### Point defects in crystals that contain niobium: defect formation energy, maximum shift of a host atom and maximum gap near the Fermi level

Using r2SCAN in VASP, defect formation energy, maximum shift of a host atom and maximum gap near the Fermi level were calculated for 7 point defects in crystals that contain niobium, and the table gives the results.

| crystal | crystal structure | defect | defect formation energy (eV) | max. shift of a host atom (Å) | max. gap near the Fermi level (eV) |
|---|---|---|---|---|---|
| NbFeSb | half-Heusler | Sb-on-Nb antisite, cell of 24 atoms | 1.94 | 0.045 | 0.8 |
| Li2TaNbO6 | R3 | Nb vacancy, cell of 39 atoms | 18.42 | 0.664 | 1.8 |
| LuNbO4 | P2/c | Nb vacancy, cell of 23 atoms | 17.37 | 0.204 | 1.9 |
| K2TaNbO6 | Fm-3m | Ta-on-Nb antisite, cell of 40 atoms | -0.68 | 0.004 | 2.3 |
| YNbO4 | P2_1 | Li interstitial, cell of 25 atoms | -0.24 | 0.156 | 2.7 |
| K3NbO8 | I-42m | K vacancy (12-fold site), cell of 23 atoms | 4.60 | 0.102 | 3.1 |
| LiNbO3 | R3c | Li vacancy, cell of 39 atoms | 5.68 | 0.142 | 3.7 |

A tendency is clear: where the maximum shift of a host atom is larger, the defect formation energy is mostly higher too. Against the trend, the defect formation energy of the Li interstitial in YNbO4 (-0.24 eV) is lower than that of the K vacancy in K3NbO8 (4.60 eV), even though the maximum shift of a host atom of the Li interstitial in YNbO4 is larger, 0.156 Å against 0.102 Å. At the top of the range, the Nb vacancy in Li2TaNbO6 reaches a defect formation energy of 18.42 eV. At the bottom stands the Ta-on-Nb antisite in K2TaNbO6 with -0.68 eV.